### Minimum direct gap, density and mean nearest-neighbour distance of crystals of space group C2/m

We calculate the minimum direct gap, density and mean nearest-neighbour distance of 8 crystals of space group C2/m with LDA in CP2K 2026.2 and collect the values in the table below.

\begin{tabular}{lrrr}
\hline
crystal & minimum direct gap (eV) & density (g/cm³) & mean nearest-neighbour distance (Å) \\
\hline
SiGe7 & 0.36 & 5.2 & 2.3906 \\
SiGe & 0.83 & 4.1 & 2.3507 \\
Sc3InN4 & 1.38 & 5.6 & 2.1993 \\
MgZnO2 & 2.28 & 5.4 & 2.0968 \\
ZnSn2O3 & 1.70 & 6.2 & 2.0861 \\
In2O3 & 0.90 & 7.1 & 2.0793 \\
Y2ScAl2N5 & 1.35 & 5.0 & 2.0747 \\
SnH4N2F2 & 3.48 & 4.0 & 1.2943 \\
\hline
\end{tabular}

The density and the mean nearest-neighbour distance show no clear relation in this table. Crystals that contain oxygen (3 of them) reach a mean density of 6.2 g/cm³, against 4.8 g/cm³ for the rest.